# Table of elastic constant C44 and mean nearest-neighbour distance: crystals with the rock-salt structure

Below are 7 crystals with the rock-salt structure. Their elastic constant C44 and mean nearest-neighbour distance come from PET-OMat-S calculations run in UPET.

| crystal | C44 (GPa) | mean nearest-neighbour distance (Å) |
|---|---|---|
| LaN | 67 | 2.654 |
| LiCl | 26 | 2.572 |
| GeTe | 16 | 3.000 |
| NaBr | 10 | 3.018 |
| TbN | 118 | 2.472 |
| ZrAs | 20 | 2.735 |
| LuSe | 0 | 2.818 |

The largest mean nearest-neighbour distance in the set belongs to NaBr at 3.018 Å, the smallest to TbN at 2.472 Å. As a tendency, the crystals with the higher elastic constants C44 are those with the smaller mean nearest-neighbour distances, with some exceptions. Compare LaN and LiCl: the elastic constant C44 is 67 GPa for LaN and 26 GPa for LiCl, while the mean nearest-neighbour distance is 2.654 Å and 2.572 Å. So here the higher elastic constant C44 goes with the larger mean nearest-neighbour distance.